The Debye temperature, density and bulk modulus of 16 crystals of space group Amm2 were calculated with PET-OMAD-S, using UPET 0.3.1, and are given in the table.

```
crystal,elastic Debye temperature (K),density (g/cm³),bulk modulus (GPa)
Mg3ZnTeSe2S,234.87,3.67,47
Ca2CdSb,236.40,4.53,38
Cu5AuSn2,237.23,10.59,112
Zr2GaBi,242.09,8.89,100
Mg5Al3,247.20,2.13,47
Zn4Te2SeS,254.96,5.37,57
Ca2GaIn,259.39,4.05,34
Al4As3P,390.37,3.39,71
Ta2Si3Ge,443.38,9.71,168
V2Ru3MoSi3,500.62,8.03,233
Zr3HfSi8,521.99,5.78,128
Ti3Nb3Si4,556.71,5.85,159
YSc2In2N5,594.41,6.40,177
Nb3B2C,597.24,7.26,225
Si7C,622.22,2.51,100
RbBC7,714.06,2.42,98
```

Bulk modulus tends to be higher where density is higher. Ca2CdSb and RbBC7 go against this: Ca2CdSb has the higher density (4.53 g/cm³ against 2.42 g/cm³) but the lower bulk modulus (38 GPa against 98 GPa). For the 5 crystals that contain silicon, mean bulk modulus is 158 GPa. For all others it is 91 GPa. Bulk modulus is highest for V2Ru3MoSi3 (233 GPa) and lowest for Ca2GaIn (34 GPa).